### The refractive index at 589 nm with excitons and exciton binding energy of crystals of two elements, as calculated

For 19 crystals of two elements, I calculated the refractive index at 589 nm with excitons and exciton binding energy with HSE06+BSE in VASP 6.6.1, and the results are in the table below. The crystal structures were relaxed with r2SCAN before these calculations.

```
crystal           refractive index at 589 nm, with excitons  binding energy of the lowest direct exciton (eV)
CaF2 (Pnnm)                                            1.52                                               1.8
CaF2 (rutile)                                          1.52                                               1.8
CaF2 (P-62m)                                           1.62                                               1.4
Al2O3 (Cmc2_1)                                         1.65                                               0.9
GeO2 (P4_12_12)                                        1.76                                               0.9
MgO (P4_2/mnm)                                         1.78                                               0.6
CaCl2 (Pbcn)                                           1.84                                               1.2
CaCl2 (rutile)                                         1.85                                               1.2
CaCl2 (Pnnm)                                           1.85                                               1.3
BaO2 (I4/mmm)                                          1.91                                               0.9
CaCl2 (Pnma)                                           1.92                                               0.7
CaCl2 (fluorite)                                       1.94                                               0.7
TiO2 (Fd-3m)                                           1.97                                               1.0
PbF2 (fluorite)                                        2.02                                               0.8
MgC2 (rutile)                                          2.11                                               0.5
Nb2O5 (Pmmn)                                           2.26                                               1.0
Ta2O5 (Pmmn)                                           2.28                                               0.6
P3N5 (Imm2)                                            2.28                                               0.5
SiS2 (P3_221)                                          2.54                                               0.3
```

Crystals with a higher refractive index at 589 nm with excitons mostly have a smaller exciton binding energy, though not in every case. Nb2O5 doesn't follow this. Its refractive index at 589 nm with excitons is higher than that of MgO (2.26 against 1.78), yet its exciton binding energy, 1.0 eV, is larger than the 0.6 eV of MgO. A mean refractive index at 589 nm with excitons of 1.67 holds for the 4 crystals that contain fluorine, compared with 2.00 for the others.